This table holds the effective electron mass, formation energy and minimum direct gap that I calculated for 9 crystals that contain hafnium. The calculations were done with PBEsol in VASP. The column with the mean atomic mass comes from the formulas, not from the calculations.

| crystal | electron mass (mₑ) | mean atomic mass (u) | formation energy (eV/atom) | minimum direct gap (eV) |
|---|---|---|---|---|
| HfO2 (Pbcn) | 0.953 | 70 | −3.65 | 4.687 |
| SrMgZrHfO6 (Pmm2) | 0.447 | 48 | −3.18 | 3.212 |
| ZrHfSiGeO8 (Imm2) | 0.428 | 42 | −2.81 | 1.441 |
| HfSnO4 (P2/c) | 0.436 | 60 | −2.70 | 3.405 |
| Hf2In2O7 (C2/m) | 0.461 | 64 | −2.58 | 2.619 |
| HfIn4Si2GeO14 (Cm) | 0.337 | 45 | −2.24 | 2.502 |
| HfSn3O8 (P2) | 0.273 | 55 | −2.22 | 2.309 |
| Rb4HfPtBr12 (P-3m1) | 0.815 | 93 | −1.45 | 1.429 |
| Hf3Sn3N8 (Imm2) | 0.236 | 72 | −0.81 | 1.119 |

Sorting by formation energy shows a tendency: the crystals with a higher formation energy mostly have a smaller minimum direct gap. Hf2In2O7 and ZrHfSiGeO8 are an exception. Hf2In2O7 has the higher formation energy (−2.58 eV/atom against −2.81 eV/atom). Yet its minimum direct gap is larger, at 2.619 eV against 1.441 eV. I find the largest minimum direct gap for HfO2 (4.687 eV) and the smallest for Hf3Sn3N8 (1.119 eV).